## Point defects in crystals that contain oxygen: maximum shift of a host atom, outward shift of the neighbours and gap between filled and empty levels

Using VASP with PBEsol, maximum shift of a host atom, outward shift of the neighbours and gap between filled and empty levels were computed for 6 point defects in crystals that contain oxygen, and these values make up the table below.

```
crystal,crystal structure,defect,max. shift of a host atom (Å),mean outward shift of neighbours (Å),gap between filled and empty levels (eV)
BaSrO2,C2/m,"Ba-on-Sr antisite, −3.6% biaxial strain in the (11-20) plane, cell of 36 atoms",0.10,0.086,1.796
WO3,P4/mmm,"W vacancy, +2% biaxial strain in the (001) plane, cell of 31 atoms",0.14,0.065,0.000
GeSnO4,P-42_1m,"Sn vacancy, cell of 23 atoms",0.09,0.064,0.000
MgIr2O4,spinel,"Mg-on-Ir antisite, cell of 28 atoms",0.07,0.038,0.000
Mg2ZnO3,P-3m1,"Zn-on-Mg antisite, cell of 24 atoms",0.03,0.024,2.581
MgZnO2,P3m1,"Mg-on-Zn antisite, cell of 36 atoms",0.03,-0.010,1.873
```

Next, set maximum shift of a host atom against gap between filled and empty levels. On the whole, the crystals with a larger maximum shift of a host atom are those with a smaller gap between filled and empty levels. Against the tendency, the Ba-on-Sr antisite in BaSrO2 combines a larger maximum shift of a host atom than the Mg-on-Ir antisite in MgIr2O4 (0.10 Å against 0.07 Å) with a gap between filled and empty levels that is larger (1.796 eV against 0.000 eV).